Using CP2K and PBEsol, we calculated the band gap and formation energy for 11 crystals of space group Cm that contain antimony, and the table shows the results. The mean atomic mass is simply worked out from the formula, not calculated like the other properties.

| crystal | mean atomic mass (u) | band gap (eV) | formation energy (eV/atom) |
|---|---|---|---|
| Ta3SbN4O4 | 65.4 | 2.031 | −1.598 |
| Al2GaSbAs2 | 65.9 | 0.620 | −0.254 |
| Al8In2Sb5P5 | 60.5 | 0.389 | −0.245 |
| Al2InSbAs2 | 73.4 | 0.573 | −0.230 |
| Al2In4SbAs5 | 84.1 | 0.000 | −0.219 |
| Ni3Sn2Sb2 | 93.9 | 0.000 | −0.109 |
| SbAsTe2S | 96.8 | 0.243 | −0.090 |
| GaInSb2 | 107.0 | 0.000 | −0.036 |
| Bi2Sb2P3Br3 | 99.4 | 0.000 | −0.021 |
| Sb4Te3SeS2 | 101.3 | 0.000 | 0.046 |
| B4Sb2AsP | 49.1 | 0.592 | 0.183 |

Crystals with a larger band gap tend to have a lower mean atomic mass, though not in every case. Compare Ta3SbN4O4 with B4Sb2AsP. Ta3SbN4O4 has a larger band gap, 2.031 eV against 0.592 eV, and still its mean atomic mass, at 65.4 u, is higher than that of B4Sb2AsP, at 49.1 u.

Measured band gaps are usually larger than those calculated with PBEsol. Whether all of these crystals can be made remains an open question that calculations of this kind do not answer, and some exist only on paper.